**Band gaps across a set of crystals of space group I-4**

For 9 crystals of space group I-4, we calculated the band gaps with LDA in FLEUR, and the results are listed in the table. Before these calculations, the structures had been relaxed with PBE, which is not the method used for the values here. Unlike the other columns, the mean atomic mass needs no calculation, since the formula alone fixes it.

\begin{tabular}{lrr}
\hline
crystal & band gap (eV) & mean atomic mass (u) \\
\hline
GaInCu2Se4 & 0.000 & 78.44 \\
In2CuAgSe4 & 0.000 & 89.62 \\
GaInCu2S4 & 0.182 & 54.98 \\
AlGaAg2Te4 & 0.375 & 102.86 \\
Zn4TeSe2S & 0.915 & 72.39 \\
Al2CuAgS4 & 1.438 & 44.20 \\
ZnAl2Se4 & 1.921 & 62.18 \\
BaSrZrHfO6 & 3.544 & 59.07 \\
SiGeO4 & 4.465 & 27.45 \\
\hline
\end{tabular}

The mean band gap is 0.061 eV for the 3 crystals that contain indium and 2.110 eV for all the others. A higher mean atomic mass usually goes with a smaller band gap in this table. This is a tendency, and it has exceptions. A counterexample is AlGaAg2Te4, which has a higher mean atomic mass than GaInCu2Se4 (102.86 u against 78.44 u) and still a band gap that is larger (0.375 eV against 0.000 eV). Another pair that goes against the trend is Zn4TeSe2S and GaInCu2S4. The mean atomic mass of Zn4TeSe2S is higher, 72.39 u versus 54.98 u, but its band gap of 0.915 eV is larger than the 0.182 eV of GaInCu2S4.